For 14 crystals that contain rubidium, the table shows band gaps. These are results of r2SCAN+D3(BJ) calculations run in VASP. The structures used here were relaxed in advance at the PBEsol level. The column of mean atomic mass needs no calculation, only the formula.

| crystal | structure | band gap (eV) | mean atomic mass (u) |
|---|---|---|---|
| RbBi2 | I4_1/amd | 0.000 | 167.81 |
| Rb3KBi8 | P-4m2 | 0.000 | 163.95 |
| RbKBi4 | I-4m2 | 0.000 | 160.08 |
| RbK3Bi8 | P-4m2 | 0.000 | 156.22 |
| RbPb2I5 | I4/mcm | 2.276 | 141.80 |
| CsRbCd8As6 | P2/m | 0.000 | 97.95 |
| RbCd4As3 | R-3m | 0.000 | 94.98 |
| RbBr | rock salt | 4.976 | 82.69 |
| Rb3NaBr4 | Pm-3m | 4.585 | 74.88 |
| RbNaBr2 | P4/mmm | 4.471 | 67.07 |
| Rb2InAgCl6 | Fm-3m | 1.421 | 60.63 |
| RbCl | rock salt | 5.656 | 60.46 |
| RbNa3Br4 | Pm-3m | 4.520 | 59.26 |
| RbLiH2O2 | Pm | 3.532 | 21.07 |

Rb2InAgCl6 (60.63 u) and RbCl (60.46 u) are close in mean atomic mass, yet their band gap values, 1.421 eV and 5.656 eV, differ clearly. On the whole, the band gap is smaller where the mean atomic mass is higher. Not every pair follows the tendency. RbBr has a higher mean atomic mass than RbLiH2O2 (82.69 u and 21.07 u), but its band gap is larger (4.976 eV and 3.532 eV). The 4 crystals that contain bromine have a mean band gap of 4.638 eV. The others average 1.288 eV.